For 10 crystals of three elements, the table gives the effective electron mass and minimum direct gap that RPBE calculations in ABINIT 10.8.3 yield. We use crystal structures that PBE relaxed beforehand. We take the mean atomic mass from the chemical formula. No calculation is needed for it.

```json
[
  {"crystal": "TaGaC2", "structure": "P6_3mc", "electron mass (mₑ)": 1.09, "mean atomic mass (u)": 68.67, "minimum direct gap (eV)": 1.20},
  {"crystal": "Zr3Si5C8", "structure": "P3m1", "electron mass (mₑ)": 0.88, "mean atomic mass (u)": 31.89, "minimum direct gap (eV)": 0.90},
  {"crystal": "HfSi7C8", "structure": "P3m1", "electron mass (mₑ)": 0.50, "mean atomic mass (u)": 29.45, "minimum direct gap (eV)": 1.08},
  {"crystal": "MgSiP2", "structure": "I-42d", "electron mass (mₑ)": 0.36, "mean atomic mass (u)": 28.58, "minimum direct gap (eV)": 1.45},
  {"crystal": "GeSnO3", "structure": "Amm2", "electron mass (mₑ)": 0.36, "mean atomic mass (u)": 47.87, "minimum direct gap (eV)": 2.18},
  {"crystal": "ZrSi7C8", "structure": "P3m1", "electron mass (mₑ)": 0.34, "mean atomic mass (u)": 23.99, "minimum direct gap (eV)": 0.71},
  {"crystal": "Si7GeC8", "structure": "P3m1", "electron mass (mₑ)": 0.34, "mean atomic mass (u)": 22.83, "minimum direct gap (eV)": 3.29},
  {"crystal": "K2IBr", "structure": "P4/mmm", "electron mass (mₑ)": 0.34, "mean atomic mass (u)": 71.25, "minimum direct gap (eV)": 3.66},
  {"crystal": "ZnSiN2", "structure": "P3m1", "electron mass (mₑ)": 0.23, "mean atomic mass (u)": 30.37, "minimum direct gap (eV)": 0.70},
  {"crystal": "MgSnP2", "structure": "I-42d", "electron mass (mₑ)": 0.14, "mean atomic mass (u)": 51.24, "minimum direct gap (eV)": 1.30}
]
```

The effective electron mass does not follow the mean atomic mass in any clear way here. The 5 crystals that contain carbon have a mean effective electron mass of 0.63 mₑ, the others a mean of 0.29 mₑ.